## Films that contain gallium: calculated electron affinity, ionisation energy and band gap

Calculated values of electron affinity, ionisation energy and band gap are given below for 8 films that contain gallium. All were obtained with r2SCAN+D3(BJ) in GPAW. The geometries were taken from an earlier relaxation with r2SCAN.

| crystal | crystal structure | film | electron affinity (eV) | ionisation energy (eV) | band gap (eV) |
|---|---|---|---|---|---|
| AlGa4As5(010) | Cm | 6.0 Å | 4.8 | 5.37 | 0.571 |
| AlGaInP3(010) | Cm | 5.9 Å | 4.8 | 5.71 | 0.911 |
| AlGa2SbAs2(100) | I-4m2 | 8.2 Å | 4.0 | 5.02 | 1.046 |
| AlGaPN(11-20) | P3m1 | 8.7 Å | 4.1 | 5.19 | 1.099 |
| AlGa2As2P(010) | Imm2 | 7.9 Å | 4.1 | 5.48 | 1.414 |
| Ga2Te5(100) | I4/m | 7.9 Å | 4.1 | 5.60 | 1.510 |
| GaInAs2(11-20) | R3m | 4.2 Å | 3.5 | 5.45 | 1.934 |
| Ga2O3(0001) | R-3c | 4.5 Å | 3.4 | 6.35 | 2.937 |

The largest band gap in the table is found for Ga2O3(0001) (2.937 eV), the smallest for AlGa4As5(010) (0.571 eV). A larger electron affinity mostly goes with a smaller band gap. One departure from this is found for AlGa2As2P(010) compared with AlGa2SbAs2(100). The electron affinity is larger for AlGa2As2P(010) (4.1 eV against 4.0 eV), but the band gap is larger (1.414 eV against 1.046 eV). Averaged over the 5 crystals that contain aluminium, the band gap is 1.008 eV. For the remaining crystals the average is 2.127 eV.